For 8 crystals that contain lithium, the static permittivity, electronic permittivity and elastic constant C11 given below were calculated with PBE using the unnamed code.

| crystal | structure | static relative permittivity | electronic relative permittivity | C11 (GPa) |
|---|---|---|---|---|
| Li2CdSiTe4 | I-4 | 10 | 6.802 | 35.43 |
| Li2CdGeSe4 | I-42m | 10 | 6.328 | 50.36 |
| LiAlO2 | R-3m | 13 | 3.101 | 393.89 |
| Li2SnF6 | P-31m | 8 | 2.247 | 91.25 |
| Li2CdSiS4 | I-4 | 8 | 4.625 | 56.74 |
| Li3AgBrCl3 | I4mm | 13 | 3.354 | 42.94 |
| Li2CdSiSe4 | I-4 | 9 | 5.452 | 46.39 |
| Li2TiF6 | P4_2/mnm | 11 | 2.425 | 81.01 |

Among the crystals listed, LiAlO2 has the highest elastic constant C11, at 393.89 GPa, and Li2CdSiTe4 the lowest elastic constant C11, at 35.43 GPa. In most pairs of crystals, the one whose electronic permittivity is higher has the lower elastic constant C11. Take Li2CdGeSe4 and Li3AgBrCl3. The electronic permittivity of Li2CdGeSe4 is higher, 6.328 against 3.354, but its elastic constant C11, 50.36 GPa, is higher than that of Li3AgBrCl3, 42.94 GPa. Along the series Li2CdSiS4 56.74 GPa, Li2CdSiSe4 46.39 GPa, Li2CdSiTe4 35.43 GPa, in which a single element descends one group, each step gives a lower value of the elastic constant C11. These calculations do not show whether every crystal listed can actually be made. Some are known only on paper.